Electron affinity and minimum direct gap across sheets that contain silicon

The table covers 8 sheets that contain silicon. Each row gives the electron affinity and minimum direct gap as calculated with rev-vdW-DF2 in VASP.

| crystal | form | electron affinity (eV) | minimum direct gap (eV) |
|---|---|---|---|
| GeSiO3 | 2 layers | 2.458 | 3.8 |
| SiC | single layer | 2.658 | 2.5 |
| SiH | 3 layers | 3.245 | 2.2 |
| MoSiH4N2 | single layer | 4.705 | 2.0 |
| SiP | single layer | 4.090 | 2.0 |
| Si3H | parallel, H over a hollow | 3.943 | 1.4 |
| ScSiTe3 | single layer | 4.904 | 1.0 |
| InSiTe3 | single layer | 4.581 | 0.9 |

Of all entries, ScSiTe3 has the largest electron affinity (4.904 eV), while the electron affinity of GeSiO3 is smallest (2.458 eV). There is a tendency for the electron affinity to be smaller where the minimum direct gap is larger. MoSiH4N2 and Si3H go against this: the minimum direct gap of MoSiH4N2 is larger (2.0 eV against 1.4 eV), yet its electron affinity is larger (4.705 eV against 3.943 eV).